For 13 crystals of space group Pm-3m, the table gives the formation energy and volume per atom as calculated with SevenNet-0. The calculations were run in SevenNet. Unlike the other columns, the mean atomic mass needs no calculation, since it is fixed by the formula alone.

```
crystal   formation energy (eV/atom)  mean atomic mass (u)  volume per atom (Å³)
Sn3PbTe4                      -0.346                 134.2                 33.63
Gd3InC                        -0.519                 119.7                 24.74
GeSn3Te4                      -0.255                 117.4                 31.50
GaIn3Sb4                       0.007                 112.7                 27.95
Fe13Sn3                        0.045                  67.6                 13.27
NbO                           -1.974                  54.5                 12.92
ZrNb3N4                       -1.114                  53.2                 11.42
Zr3NbN4                       -1.519                  52.8                 12.06
Zr4C3N                        -1.109                  51.9                 12.96
Mn3GaN                        -0.327                  49.7                 10.80
Fe4N                          -0.036                  47.5                 10.03
MgZn3S4                       -0.728                  43.6                 17.02
Mg3PbF8                       -3.003                  36.0                 12.17
```

The two ends of the volume per atom column are Sn3PbTe4, whose value of 33.63 Å³ is the largest, and Fe4N, whose value of 10.03 Å³ is the smallest. Across most of the table, the crystals with a larger volume per atom are also the ones with a higher mean atomic mass.

This does not hold for MgZn3S4 and ZrNb3N4. Although MgZn3S4 has the larger volume per atom of the two (17.02 Å³ against 11.42 Å³), its mean atomic mass is lower, at 43.6 u against 53.2 u. A further exception concerns Mg3PbF8 and Mn3GaN. Mg3PbF8 has the larger volume per atom of the two (12.17 Å³ against 10.80 Å³), yet its mean atomic mass of 36.0 u is lower than the 49.7 u of Mn3GaN. If only the 3 crystals that contain tin are considered, the mean volume per atom is 26.13 Å³. The remaining crystals give a mean of 15.21 Å³.